**Results for crystals of three elements: density and volume per atom**

For this report I calculated the density and volume per atom of 8 crystals of three elements with PBE, using Quantum ESPRESSO 7.5, and the results are collected in the table.

```
crystal                    density (g/cm³)  volume per atom (Å³)
BaReO3 (cubic perovskite)            9.282                13.294
HfTi3N4 (R-3m)                       7.730                10.154
SrSnO3 (Imma)                        6.130                13.779
La2SbP (P4/mmm)                      5.669                31.531
CdSiN2 (R3m)                         5.586                12.522
Cs3IO (P6_3/mmc)                     4.115                43.709
K2Ba3Ca3 (R3m)                       2.250                56.301
LiBC5 (Amm2)                         1.983                 9.306
```

- Of all the crystals in the table, K2Ba3Ca3 has the largest volume per atom (56.301 Å³) and LiBC5 the smallest (9.306 Å³).
- As far as this table shows, the volume per atom does not follow the density in any obvious way.
- The mean atomic mass divided by the volume per atom gives the density. If the mass is in u and the volume in Å³, the result times 1.6605 is the density in g/cm³.
- A similar density does not mean a similar volume per atom here. La2SbP and CdSiN2 have densities of 5.669 g/cm³ and 5.586 g/cm³, but volumes per atom of 31.531 Å³ and 12.522 Å³.